# Results for single layers: electron affinity and ionisation energy

Calculations with LDA, carried out in the unnamed plane-wave code, provided the electron affinity and ionisation energy of the 10 single layers given in the table.

\begin{tabular}{lrr}
\hline
crystal & electron affinity (eV) & ionisation energy (eV) \\
\hline
MgCdBr4 & 3.82 & 7.2 \\
MgZnBr4 & 3.75 & 7.2 \\
ScTeCl & 5.15 & 7.1 \\
MgHgBr4 & 4.92 & 7.0 \\
ZrSnS4 & 6.51 & 6.6 \\
InBiS3 & 6.20 & 6.3 \\
NiBr2 & 5.38 & 5.7 \\
Bi2Te2Se & 4.75 & 5.6 \\
FePS4 & 5.16 & 5.5 \\
GePbS2 & 3.18 & 4.5 \\
\hline
\end{tabular}

With 6.51 eV, ZrSnS4 has the largest electron affinity of all crystals in the table, whereas the electron affinity of GePbS2 is smallest, at 3.18 eV. Within this set, the ionisation energies and electron affinities show no evident correlation. The ionisation energy of MgZnBr4 is 7.2 eV, close to the 7.1 eV of ScTeCl, whereas the electron affinity is 3.75 eV for MgZnBr4 and 5.15 eV for ScTeCl. Averaged over the 3 crystals that contain magnesium, the electron affinity is 4.16 eV. For the other crystals, the average is 5.19 eV.